The table lists the calculated energy above the bulk, layer spacing, electron affinity and minimum direct gap of 12 sheets that contain tin, obtained with r2SCAN+D3(BJ) in the unnamed code.

```
crystal         form  energy above the bulk (J/m²)  layer spacing (Å)  electron affinity (eV)  minimum direct gap (eV)
SnF4        2 layers                         0.471              3.885                     6.6                     4.80
FeSn2C6N6   2 layers                         0.390              5.355                     1.5                     4.07
Nb2Sn3S10   2 layers                         0.342              5.822                     5.7                     0.34
MgSn2O3     2 layers                         0.335              4.869                     3.6                     0.84
PtSn2Se2S4  2 layers                         0.319              5.896                     5.0                     1.58
Hf3SnSe2S6  2 layers                         0.318              6.048                     6.3                     0.26
ZrHfSn2S8   2 layers                         0.315              5.953                     5.3                     1.85
ZrSnS4      2 layers                         0.314              5.926                     6.3                     1.25
SnS2        2 layers                         0.297              5.971                     5.2                     2.08
GeSnS4      3 layers                         0.297              5.554                     4.6                     1.83
BaSnF4      2 layers                         0.293             10.858                     2.1                     3.81
Ga2SnI6     2 layers                         0.175              7.757                     3.6                     2.49
```

The crystals with a larger layer spacing mostly have a lower energy above the bulk. Compared with GeSnS4, Hf3SnSe2S6 has the larger layer spacing (6.048 Å against 5.554 Å), yet its energy above the bulk is higher, at 0.318 J/m² against 0.297 J/m².